The table below lists the Poisson's ratio and maximum zone-centre phonon frequency without LO shift of 7 crystals that contain strontium, all calculated with PBEsol in GPAW.

| crystal | structure | Poisson's ratio | max. phonon at Γ, no LO shift (cm⁻¹) |
|---|---|---|---|
| SrSnO3 | cubic perovskite | 0.2497 | 692.20 |
| Sr2TiPbO6 | P4/mmm | 0.2684 | 768.49 |
| SrCaH4 | Pmc2_1 | 0.2297 | 1102.76 |
| Sr2BiSbO6 | C2/m | 0.3442 | 654.97 |
| SrBr2 | fluorite | 0.3401 | 112.90 |
| BaSrTiO4 | I4mm | 0.2763 | 552.95 |
| SrPbO3 | cubic perovskite | 0.2796 | 625.74 |

On the whole, the maximum zone-centre phonon frequency without LO shift and the Poisson's ratio run against each other: where the maximum zone-centre phonon frequency without LO shift is higher, the Poisson's ratio tends to be lower. Not every crystal fits, though. Sr2BiSbO6 has a maximum zone-centre phonon frequency without LO shift of 654.97 cm⁻¹ against 552.95 cm⁻¹ for BaSrTiO4, but its Poisson's ratio, at 0.3442, is higher than the 0.2763 of BaSrTiO4. The Poisson's ratio spans from 0.2297 for SrCaH4 up to 0.3442 for Sr2BiSbO6.